# Table of work function and density of states near the Fermi level for films that contain silicon

Below are 9 films that contain silicon with their work function and density of states near the Fermi level. All values are calculated, with PW91 in GPAW. Before the calculations, the crystal structures had been relaxed with PBEsol.

```
crystal          crystal structure                    film  work function (eV)  DOS within 0.2 eV of the Fermi level (states/eV per atom)
Si2GeC(11-20)                  R3m                   7.0 Å               4.582                                                       0.21
Pt2Si3(0001)              P6_3/mmc                  12.0 Å               4.337                                                       0.30
WMoSi4(101)                 P4/mmm                   8.9 Å               5.012                                                       0.47
VWSi4(0001)                      –   8 Å, W at the surface               4.381                                                       0.56
ZrTiSi2(010)                Pmc2_1                  15.4 Å               3.771                                                       0.63
VSi2(0001)                       –   8 Å, V at the surface               4.144                                                       0.65
TaVSi4(0001)                     –  8 Å, Ta at the surface               3.879                                                       0.71
NbVSi4(0001)                     –  8 Å, Nb at the surface               3.697                                                       0.76
MgScPtSi(10-10)             P6_3mc                   3.7 Å               2.924                                                       1.06
```

As a rule, the work function falls as the density of states near the Fermi level rises in this table, though not in every case. One deviation concerns WMoSi4(101) and Si2GeC(11-20): with 0.47 states/eV per atom against 0.21 states/eV per atom, WMoSi4(101) has the higher density of states near the Fermi level, yet its work function, 5.012 eV, is larger than the 4.582 eV of Si2GeC(11-20). No crystal here has a work function above that of WMoSi4(101) (5.012 eV) or below that of MgScPtSi(10-10) (2.924 eV).